### Table of band gaps for crystals with the fluorite structure

This entry gives band gaps for 8 crystals with the fluorite structure. The values come from GLLB-SC calculations in GPAW 26.7.0. Structures were relaxed with r2SCAN before these calculations. The column for mean atomic mass is not computed. It is taken from the chemical formula.

```
crystal  band gap (eV)  mean atomic mass (u)
CaF2              13.0                 26.02
ZrO2               6.3                 41.07
SrF2              12.9                 41.87
CdF2               6.2                 50.14
BaCl2              9.7                 69.41
HfO2               6.6                 70.16
HgF2               3.1                 79.53
SrI2               5.6                113.81
```

- The mean atomic mass mostly runs against the band gap. A larger band gap tends to mean a lower mean atomic mass.
- BaCl2 goes against this: its band gap is larger than that of ZrO2 (9.7 eV against 6.3 eV), yet its mean atomic mass is higher (69.41 u against 41.07 u).
- The band gap of CaF2 is 13.0 eV, the largest here. The band gap of HgF2 is 3.1 eV, the smallest here.